Calculated with PET-OMAD-S in UPET 0.3.1, the longitudinal speed of sound, linear thermal expansion coefficient at 300 K and entropy at 298 K of 15 crystals that contain scandium are collected in the table below.

```
crystal	structure	longitudinal speed of sound (km/s)	linear thermal expansion at 300 K (×10⁻⁶/K)	entropy at 298 K (J/(K·mol of atoms))
ScIn2N3	P-3m1	6.6	10.70	21.78
Y3ScSb4	Pm-3m	4.2	10.86	39.22
ScB3N4	P-43m	11.1	5.16	8.61
Sc3TlB	Pm-3m	4.9	8.93	33.11
ScInCu2	Heusler	4.6	16.66	36.66
KScO2	R-3m	7.2	13.09	20.87
ScPd3	Cu3Au type	4.8	9.97	35.21
ScZr2B6	R-3m	9.4	5.45	12.10
YScAlN3	P3m1	8.4	9.10	16.78
ScAg	CsCl type	4.4	15.25	40.48
Sc2NiPdSb2	P-4m2	5.0	10.03	32.67
ScGaN2	R-3m	7.8	9.10	17.93
ScGaN2	P3m1	7.1	3.62	17.59
ScAlAu2	Heusler	3.7	17.24	43.62
Sc3HfN4	Pm-3m	8.0	7.49	15.62
```

Crystals with a higher longitudinal speed of sound mostly have a lower entropy at 298 K. Compared with ScGaN2 (P3m1), KScO2 has the higher longitudinal speed of sound (7.2 km/s against 7.1 km/s), yet its entropy at 298 K, at 20.87 J/(K·mol of atoms) against 17.59 J/(K·mol of atoms), is higher.